Listed below are 12 crystals that contain hafnium together with their net spin moments per atom, as obtained from calculations with vdW-DF-cx in SIESTA 5.4.2. Structural relaxation had been performed separately, with PBEsol, before the values reported here were computed. The mean atomic mass in the table is not a calculated result but follows directly from the chemical formula.

| crystal | structure | mean atomic mass (u) | net moment per atom (μB) |
|---|---|---|---|
| HfMnGe | P-62m | 102.02 | 0.65 |
| HfV | WC type | 114.72 | 0.54 |
| HfMoO4 | P4/mmm | 56.41 | 0.33 |
| KLaHfRuO6 | F-43m | 55.36 | 0.19 |
| HfVO4 | P2_1 | 48.90 | 0.17 |
| HfVO4 | P-4m2 | 48.90 | 0.17 |
| HfTiTa2O8 | C222 | 59.69 | 0.10 |
| Hf3VO8 | Pmmm | 59.53 | 0.08 |
| HfTiNb2O8 | C222 | 45.01 | 0.08 |
| Hf2TiNbO8 | P2 | 52.15 | 0.06 |
| HfCoNiSi2 | I-4m2 | 70.46 | 0.00 |
| HfCoPt6 | P4/mmm | 175.99 | 0.00 |

For the crystals considered here, the mean atomic mass and the net spin moment per atom vary largely independently of each other.